**A table of effective electron mass and Young's modulus for crystals of two elements**

For 15 crystals of two elements we calculated the effective electron mass and Young's modulus with r2SCAN, using GPAW 26.7.0, and the results are collected in the table below.

```
crystal     structure  electron mass (mₑ)  Young's modulus (GPa)
GaAs      zinc blende               0.051                 116.43
CdTe      zinc blende               0.091                  38.74
CdSe      zinc blende               0.093                  41.95
Na3Sb        P6_3/mmc               0.119                  34.11
SiSn         wurtzite               0.129                 103.92
ZnS          wurtzite               0.200                  93.92
AgBr        rock salt               0.220                  28.27
Mg2Ge    antifluorite               0.242                 114.52
CsAu        CsCl type               0.263                  20.26
MgS       zinc blende               0.276                  56.73
AlAs         wurtzite               0.311                 109.81
Au2Se           Pn-3m               0.316                   7.03
AlP          wurtzite               0.321                 126.41
BaO         rock salt               0.482                  99.64
OsAs2            Pnnm               0.880                 325.50
```

At one end of the range sits OsAs2, whose effective electron mass is 0.880 mₑ, and at the other end sits GaAs, with 0.051 mₑ. We see no clear connection between the Young's modulus and the effective electron mass among these crystals. The mean effective electron mass is 0.414 mₑ among the 3 crystals that contain arsenic and 0.229 mₑ among those that do not.